## A comparison of ionisation energy, electron affinity and band gap across films that contain oxygen

This table summarizes calculated values of ionisation energy, electron affinity and band gap for 9 films that contain oxygen. Each value comes from LDA, as implemented in SIESTA 5.4.2. Structural relaxation had been carried out beforehand with HSE06, and these structures were used without change.

```
crystal            crystal structure    film  ionisation energy (eV)  electron affinity (eV)  band gap (eV)
ScTaO4(110)                     P2/c  11.0 Å                    6.68                    3.35           3.33
ZrGeO4(101)                   I4_1/a  13.3 Å                    6.24                    2.92           3.31
K2Ge2Pb2O7(10-10)                P-3  15.0 Å                    4.67                    2.28           2.39
SrO2(100)                       Cmcm  10.3 Å                    3.91                    1.10           2.81
ScHfTaO6(100)                 P4_2nm   4.8 Å                    7.94                    4.06           3.88
TaNO(110)                     P2_1/c   7.0 Å                    5.57                    3.87           1.70
ZnGeO3(001)                     Pnma   5.0 Å                    6.75                    5.04           1.71
HfO2(110)                     Pca2_1   7.2 Å                    6.01                    2.11           3.91
TaGaO4(001)                     P2/c  12.4 Å                    7.02                    4.19           2.83
```

The highest ionisation energy in the table belongs to ScHfTaO6(100) (7.94 eV), and the lowest to SrO2(100) (3.91 eV). On the whole, the electron affinity is larger where the ionisation energy is higher, although the trend is not strict. Not every pair follows this pattern. Although ZrGeO4(101) has a higher ionisation energy than TaNO(110), 6.24 eV versus 5.57 eV, its electron affinity of 2.92 eV is smaller than that of TaNO(110), which is 3.87 eV. Another exception is found in ScHfTaO6(100) and ZnGeO3(001). Here ScHfTaO6(100) has the higher ionisation energy, 7.94 eV against 6.75 eV for ZnGeO3(001), while its electron affinity of 4.06 eV is smaller than that of ZnGeO3(001), which is 5.04 eV. A similar ionisation energy does not guarantee a similar electron affinity. For ScTaO4(110) and ZnGeO3(001), the ionisation energies are 6.68 eV and 6.75 eV, while the electron affinities are 3.35 eV and 5.04 eV. Averaged over the 4 crystals that contain tantalum, the ionisation energy is 6.80 eV, while the remaining crystals average 5.52 eV.